### The mean nearest-neighbour distance, Poisson's ratio and Debye temperature of crystals that contain tellurium

The table lists the mean nearest-neighbour distance, Poisson's ratio and Debye temperature of 10 crystals that contain tellurium, as calculated with r2SCAN in GPAW 26.7.0. A note on the mass column. No calculation is needed for it. It comes from the chemical formula alone.

| crystal | structure | mean nearest-neighbour distance (Å) | Poisson's ratio | mean atomic mass (u) | elastic Debye temperature (K) |
|---|---|---|---|---|---|
| BeTe | zinc blende | 2.448 | 0.213 | 68.31 | 339.7 |
| SnTe | rock salt | 3.181 | 0.215 | 123.16 | 229.0 |
| TaTe4 | P4/mcc | 2.887 | 0.243 | 138.27 | 187.8 |
| ZnTe | P6_422 | 2.683 | 0.261 | 96.49 | 249.5 |
| Zn4TeSe3 | P-43m | 2.484 | 0.293 | 78.25 | 267.7 |
| LaTe | CsCl type | 3.414 | 0.301 | 133.25 | 209.2 |
| ZnCd3Te3S | Amm2 | 2.643 | 0.338 | 102.18 | 182.9 |
| AlCd2AuTe4 | I-42m | 2.701 | 0.340 | 119.90 | 174.3 |
| AgInTe2 | P-4m2 | 2.789 | 0.348 | 119.47 | 162.4 |
| Hg4TeSe3 | P-43m | 2.715 | 0.372 | 145.86 | 138.6 |

The Debye temperature and the Poisson's ratio tend to move in opposite directions in this table. A crystal with a higher Debye temperature will most often have a lower Poisson's ratio. A few may break the pattern. Not every pair follows the trend. For Zn4TeSe3 the Debye temperature is 267.7 K and the Poisson's ratio is 0.293. For SnTe they are 229.0 K and 0.215. So Zn4TeSe3 has the higher Debye temperature, but its Poisson's ratio is higher. For Hg4TeSe3 the Poisson's ratio is 0.372. No crystal in the table goes above that. For BeTe it is 0.213, and none goes below.